Outward shift of the neighbours, maximum shift of a host atom and maximum gap near the Fermi level across point defects in crystals that contain thallium

I ran PBEsol calculations in VASP for 9 point defects in crystals that contain thallium. The table gives their outward shift of the neighbours, maximum shift of a host atom and maximum gap near the Fermi level.

| crystal | crystal structure | defect | mean outward shift of neighbours (Å) | max. shift of a host atom (Å) | max. gap near the Fermi level (eV) |
|---|---|---|---|---|---|
| Na4TlBrCl4 | R-3m | Tl-on-Cl antisite (next to 3 Na and 3 Tl), cell of 30 atoms | 0.474 | 0.89 | 2.05 |
| LaTlSe2 | R-3m | La vacancy, cell of 27 atoms | 0.283 | 0.28 | 1.53 |
| ZnGaTlO4 | R3m | O vacancy (next to 1 Zn), cell of 27 atoms | 0.179 | 0.68 | 1.22 |
| InTlS2 | R-3m | Tl vacancy, cell of 27 atoms | 0.012 | 0.09 | 0.66 |
| AlTlF4 | I4/mcm | F vacancy (2-fold site), cell of 23 atoms | 0.007 | 0.13 | 3.13 |
| TlBiSe2 | R-3m | Se vacancy, cell of 27 atoms | -0.083 | 0.14 | 0.52 |
| TlAgGeF6 | F-43m | Ag-on-Tl antisite, cell of 36 atoms | -0.134 | 0.15 | 2.58 |
| Tl3SbS3 | R3m | S-on-Sb antisite, cell of 28 atoms | -0.137 | 0.15 | 0.81 |
| YTlS2 | R-3m | Y-on-Tl antisite, cell of 28 atoms | -0.231 | 0.24 | 1.26 |

The maximum gap near the Fermi level ranges from 0.52 eV for the Se vacancy in TlBiSe2 to 3.13 eV for the F vacancy in AlTlF4. Sorting by maximum gap near the Fermi level doesn't bring the maximum shift of a host atom into any clear order.